## Table of point defects in crystals that contain oxygen with their maximum gap near the Fermi level and maximum atomic spin moment

Calculations with AM05, run in SIESTA, provide the maximum gap near the Fermi level and maximum atomic spin moment of the 10 point defects in crystals that contain oxygen in the table below. A relaxation with r2SCAN precedes these calculations and supplies the structures.

\begin{tabular}{lrrrr}
\hline
crystal & crystal structure & defect & max. gap near the Fermi level (eV) & max. spin moment of an atom (μB) \\
\hline
FeBO3 & R-3c & Mn-doped, cell of 40 atoms & 0.25 & 3.80 \\
WMoO6 & P4cc & N-doped, cell of 32 atoms & 0.30 & 0.62 \\
Na2NiO2 & Immm & Na-on-Ni antisite, cell of 35 atoms & 0.63 & 0.17 \\
SrSnO3 & R-3 & V-doped, cell of 30 atoms & 2.00 & 0.91 \\
NbAlO4 & I-4m2 & Al-on-Nb antisite, cell of 30 atoms & 2.11 & 0.61 \\
MgO & rock salt & F interstitial, cell of 55 atoms & 2.62 & 0.60 \\
Sr2NbAlO6 & Fm-3m & Zn-doped, cell of 40 atoms & 2.77 & 0.14 \\
SnSiO4 & C222\_1 & Ga-doped, cell of 24 atoms & 3.11 & 0.16 \\
HfO2 & Pca2\_1 & La-doped, cell of 24 atoms & 3.95 & 0.42 \\
Al2O3 & Pbcn & Zn-doped, cell of 40 atoms & 5.05 & 0.17 \\
\hline
\end{tabular}

The maximum gap near the Fermi level and the maximum atomic spin moment tend to move in opposite directions: a larger maximum gap near the Fermi level usually comes with a smaller maximum atomic spin moment. The tendency does not hold for the F interstitial in MgO and the Na-on-Ni antisite in Na2NiO2. Although the F interstitial in MgO has a larger maximum gap near the Fermi level (2.62 eV against 0.63 eV), its maximum atomic spin moment is larger than that of the Na-on-Ni antisite in Na2NiO2 (0.60 μB against 0.17 μB).

Zn-doped Al2O3 and Zn-doped Sr2NbAlO6 also break the tendency: Zn-doped Al2O3 has the larger maximum gap near the Fermi level, 5.05 eV against 2.77 eV, but its maximum atomic spin moment of 0.17 μB is larger than the 0.14 μB of Zn-doped Sr2NbAlO6. The 3 crystals that contain aluminium have a mean maximum gap near the Fermi level of 3.31 eV, the others a mean of 1.84 eV.